### Comparing gap between filled and empty levels and outward shift of the neighbours among point defects in crystals that contain oxygen

The table below lists the gap between filled and empty levels and outward shift of the neighbours of 8 point defects in crystals that contain oxygen. All values were calculated with r2SCAN in VASP.

```
crystal    crystal structure                                               defect  gap between filled and empty levels (eV)  mean outward shift of neighbours (Å)
SiGeO4               P-42_1m                  Ge-on-Si antisite, cell of 24 atoms                                       3.8                                 0.066
MnAl2O4               spinel                         Mn vacancy, cell of 27 atoms                                       0.0                                 0.070
Sc2SO2              P6_3/mmc                         Sc vacancy, cell of 29 atoms                                       0.0                                 0.207
ZrHfO4                I4_1/a                         Hf vacancy, cell of 23 atoms                                       0.7                                 0.117
ZnSb2O4             P4_2/mbc  O vacancy (next to 2 Sb and 1 Zn), cell of 27 atoms                                       1.4                                −0.084
MgSiAs2O8               Amm2            O vacancy (site 3 of 4), cell of 23 atoms                                       2.9                                −0.053
ScAlO3                   R32                  Sc-on-Al antisite, cell of 40 atoms                                       4.9                                 0.127
SnSiO4               P-42_1m                  Sn-on-Si antisite, cell of 24 atoms                                       3.1                                 0.173
```

We find no clear connection between gap between filled and empty levels and outward shift of the neighbours among these crystals. Of the crystals in the table, 3 contain silicon. Their mean gap between filled and empty levels is 3.3 eV, whereas the remaining crystals have a mean of 1.4 eV.